### Calculated values for crystals that contain manganese: band gap and maximum atomic spin moment

Collected below are the band gap and maximum atomic spin moment of 7 crystals that contain manganese, obtained from PBE+U calculations carried out with VASP 6.6.1. Relaxation of the crystal structures had been carried out with PBEsol before the present calculations.

```
crystal,structure,band gap (eV),max. spin moment of an atom (μB)
LaYMn2O6,P-3m1,0.00,3.9
La2HfMnO6,P4/mmm,0.00,4.3
MgSc4MnSe8,F-43m,0.75,4.5
MnCdTeSe,R3m,0.65,4.6
Mn3NiF8,P2/m,3.26,4.7
NaMnF3,cubic perovskite,2.89,4.7
Ti2MnPbO6,P4/mmm,2.28,4.7
```

A larger band gap generally goes along with a larger maximum atomic spin moment in this table. The tendency is not without exceptions. Thus MgSc4MnSe8 has a larger band gap than MnCdTeSe (0.75 eV against 0.65 eV), yet its maximum atomic spin moment is smaller: 4.5 μB compared with 4.6 μB. Taken together, the 3 crystals that contain oxygen reach a mean maximum atomic spin moment of 4.3 μB. For the remaining crystals the mean is 4.6 μB.